## Crystals of two elements compared by longitudinal speed of sound, elastic constant C11 and bulk modulus

Below are the longitudinal speed of sound, elastic constant C11 and bulk modulus of 14 crystals of two elements. Each value was computed with PBEsol in VASP.

| crystal | structure | longitudinal speed of sound (km/s) | C11 (GPa) | bulk modulus (GPa) |
|---|---|---|---|---|
| CuCl | wurtzite | 4.15 | 72.69 | 61.5 |
| Be2Ge | antifluorite | 6.52 | 142.15 | 97.5 |
| Al2Au | CdI2 type | 4.41 | 119.37 | 101.7 |
| Al2Cu | CdI2 type | 6.29 | 149.04 | 104.8 |
| Ag3Hg | Cu3Au type | 3.45 | 129.16 | 109.2 |
| ZnAg | P4/mmm | 3.92 | 126.14 | 114.2 |
| HfAl | P4/mmm | 4.70 | 194.07 | 118.3 |
| NiS | P4_2/mmc | 5.52 | 186.99 | 121.0 |
| FeSn | CsCl type | 4.83 | 263.58 | 163.0 |
| InRu | CsCl type | 5.14 | 248.72 | 185.0 |
| Ta2Nb | CdI2 type | 4.46 | 280.73 | 200.8 |
| TaAu | P4/mmm | 4.21 | 323.38 | 219.5 |
| GaPt3 | Cu3Au type | 4.51 | 347.35 | 250.2 |
| Ta3B2 | P4/mbm | 5.99 | 564.13 | 278.4 |

The elastic constant C11 ranges from 72.69 GPa for CuCl to 564.13 GPa for Ta3B2. As a rule, a higher elastic constant C11 goes with a higher bulk modulus, though not in every case. Be2Ge and ZnAg run against this tendency. Although the elastic constant C11 of Be2Ge is higher, 142.15 GPa as against 126.14 GPa, its bulk modulus (97.5 GPa) is lower than that of ZnAg (114.2 GPa). Among the 3 crystals that contain tantalum, the elastic constant C11 averages 389.41 GPa, and among the others it averages 179.93 GPa.